The following table gives calculated values of volumes per atom for 11 crystals of three elements. The calculations were carried out in the unnamed code at the PBE level. The mean atomic mass in the table is not a result of the calculations but follows directly from the chemical formula.

| crystal | mean atomic mass (u) | volume per atom (Å³) |
|---|---|---|
| Li2SnO3 (C2/c) | 30.10 | 10.125 |
| Zr3Ti2N5 (R-3m) | 43.94 | 11.124 |
| InFe2Co (P4/mmm) | 71.36 | 13.679 |
| BiVO4 (Pbcn) | 53.99 | 13.780 |
| NiPtSi2 (Cc) | 77.49 | 13.859 |
| HfMoO5 (Amm2) | 50.63 | 14.387 |
| Rb2RuF6 (P-3m1) | 42.89 | 17.635 |
| InAu7O4 (C2/m) | 129.80 | 19.271 |
| Ti2CdPb (Imma) | 103.84 | 19.850 |
| Zn4TeS3 (P-43m) | 60.66 | 22.340 |
| GeBi2Te4 (I-4m2) | 143.00 | 34.220 |

On the whole, the mean atomic mass is higher where the volume per atom is larger, even if not every pair of crystals follows this pattern. An exception to the trend appears when Rb2RuF6 is compared with InFe2Co. The volume per atom of Rb2RuF6, 17.635 Å³, is larger than that of InFe2Co, 13.679 Å³, and still its mean atomic mass is lower, 42.89 u against 71.36 u. The volume per atom spans a range from 10.125 Å³ for Li2SnO3 up to 34.220 Å³ for GeBi2Te4.